Computed values of effective electron mass, elastic constant C33 and effective hole mass, crystals that contain oxygen

Here you find 15 crystals that contain oxygen, each with its effective electron mass, elastic constant C33 and effective hole mass. These numbers come from PBEsol calculations run in the unnamed code.

```
crystal,structure,electron mass (mₑ),C33 (GPa),hole mass (mₑ)
ZrHfGe2O8,I-4m2,0.50,446.7,2.33
MgSiO3,R3c,0.43,380.6,1.79
AlGaO3,R3,0.33,298.5,1.68
ScAl2InO6,R3,0.41,253.4,1.98
AlInO3,R3c,0.29,252.3,2.71
Lu6AlGaO12,R-3,0.43,226.3,1.93
SrPbO2,P-3m1,0.50,209.4,0.73
Lu2O3,R-3c,0.38,205.1,1.39
MgZn2O3,P3m1,0.22,186.8,0.78
Mg2ZnCdO4,P3m1,0.23,183.0,1.06
Ba3In2O6,I4/mmm,0.31,154.9,0.92
Ba3Bi2O6,I4/mmm,0.61,139.2,0.19
Cu3AgO2,R-3m,0.83,101.9,0.47
BaSrCa2Sb2O,I4mm,0.14,68.5,0.19
BaSr3Sb2O,I4mm,0.17,60.2,0.22
```

Crystals with a larger effective hole mass mostly have a higher elastic constant C33 as well. AlInO3 and MgSiO3 go against this tendency. With an effective hole mass of 2.71 mₑ, AlInO3 is above MgSiO3 (1.79 mₑ), while the elastic constant C33 of AlInO3, 252.3 GPa, is lower than that of MgSiO3, 380.6 GPa. The tendency also breaks down for Mg2ZnCdO4 and SrPbO2. Although Mg2ZnCdO4 has a larger effective hole mass than SrPbO2, 1.06 mₑ versus 0.73 mₑ, its elastic constant C33 of 183.0 GPa is lower than the 209.4 GPa of SrPbO2. Looking at the elastic constant C33 column, the values range from 60.2 GPa for BaSr3Sb2O up to 446.7 GPa for ZrHfGe2O8. If you take only the 4 crystals that contain barium, the mean elastic constant C33 is 105.7 GPa, compared with 249.5 GPa for the rest.